The table below lists the effective electron mass, effective hole mass and density of 8 crystals of space group P2/m, as calculated with PBEsol in VASP.

\begin{tabular}{lrrr}
\hline
crystal & electron mass (mₑ) & hole mass (mₑ) & density (g/cm³) \\
\hline
MgInS2I & 0.2 & 0.5 & 4.180 \\
HfZn4SnO8 & 0.2 & 1.2 & 7.016 \\
NaCu7O4 & 1.9 & 0.8 & 5.532 \\
ZrHf2GeO8 & 0.6 & 1.9 & 7.658 \\
HfGe4SnO8 & 0.6 & 1.2 & 5.957 \\
Sc4Al2GaInN8 & 0.3 & 0.3 & 5.229 \\
RbYMg4As4 & 0.3 & 0.2 & 3.926 \\
MgGaSe2I & 0.1 & 0.4 & 4.620 \\
\hline
\end{tabular}

At the upper end of the range, ZrHf2GeO8 reaches a density of 7.658 g/cm³. At the lower end stands RbYMg4As4, with 3.926 g/cm³. A higher density is, for the most part, accompanied by a larger effective hole mass. One departure from the trend concerns Sc4Al2GaInN8 and MgInS2I. With a density of 5.229 g/cm³, Sc4Al2GaInN8 lies above MgInS2I at 4.180 g/cm³, but its effective hole mass, 0.3 mₑ, is smaller than that of MgInS2I, 0.5 mₑ.